Computed density, mean nearest-neighbour distance and Fermi velocity for a set of crystals that contain indium

This entry collects density, mean nearest-neighbour distance and Fermi velocity for 13 crystals that contain indium. The values come from vdW-DF-C09 calculations carried out in SIESTA.

| crystal | density (g/cm³) | mean nearest-neighbour distance (Å) | mean Fermi velocity (×10⁵ m/s) |
|---|---|---|---|
| InBSbAs (R3m) | 6.2 | 2.3178 | 8.956 |
| TiInNi2 (Heusler) | 8.4 | 2.6213 | 2.907 |
| InRh (CsCl type) | 10.9 | 2.7821 | 3.990 |
| Li2InAg (F-43m) | 5.7 | 2.8180 | 10.468 |
| InAg (Imma) | 9.0 | 2.8801 | 10.683 |
| Ga2InCu (P4/mmm) | 7.4 | 2.9050 | 12.386 |
| InAg3 (Cu3Au type) | 10.2 | 2.9308 | 12.543 |
| LuInAu2 (Heusler) | 14.3 | 2.9557 | 9.012 |
| InAg (CsCl type) | 9.1 | 2.9800 | 12.081 |
| InSb (P4/mmm) | 6.8 | 3.0523 | 10.912 |
| LaInAg2 (Heusler) | 8.6 | 3.0833 | 6.110 |
| Sc3In (Cu3Au type) | 4.7 | 3.1558 | 1.809 |
| YIn3 (Cu3Au type) | 7.5 | 3.2396 | 7.384 |

LuInAu2 has the highest density in the table, at 14.3 g/cm³, while Sc3In has the lowest, at 4.7 g/cm³. The Fermi velocity shows no obvious dependence on the density across the table. The density of Ga2InCu, 7.4 g/cm³, is close to that of YIn3, 7.5 g/cm³. Their Fermi velocity, however, is quite different, at 12.386 ×10⁵ m/s and 7.384 ×10⁵ m/s.